**Table: densities of states near the Fermi level of crystals that contain carbon**

Entries: 17 crystals that contain carbon. Columns: densities of states near the Fermi level, as calculated with LAK in VASP 6.6.1. These calculations use structures previously relaxed with PBEsol. Unlike the other columns, the mean atomic mass needs no calculation: the formula fixes it.

| crystal | structure | DOS within 0.2 eV of the Fermi level (states/eV per atom) | mean atomic mass (u) |
|---|---|---|---|
| Al3InC3 | P-6m2 | 0.17 | 33.1 |
| Ti2SiC | R-3m | 0.42 | 34.0 |
| Cr4AlGeC2 | P-6m2 | 0.75 | 41.5 |
| GeC | NiAs type | 0.21 | 42.3 |
| Zr2NbCN2 | Pm | 0.48 | 52.6 |
| RuMoCN | P-6m2 | 0.69 | 55.8 |
| Zr5P3C2 | R-3m | 0.24 | 57.3 |
| TiGeSnC | Pmm2 | 0.56 | 62.8 |
| VGeSnC | P3m1 | 0.43 | 63.6 |
| Ge7C | P-43m | 0.05 | 65.1 |
| TaNb2CN2 | Immm | 0.41 | 67.8 |
| CrW2B2C | Amm2 | 0.44 | 75.6 |
| RuWCN | P-6m2 | 0.66 | 77.7 |
| Sn5C3 | Pmm2 | 0.15 | 78.7 |
| Ta2NbW2C5 | R-3m | 0.30 | 88.3 |
| GeSnPbC | P3m1 | 0.33 | 102.6 |
| In2W2BC | Amm2 | 0.40 | 103.4 |

No clear link between the mean atomic mass and the density of states near the Fermi level is visible here.

Some of these crystals exist only on paper, and the calculations do not tell which of them can be made.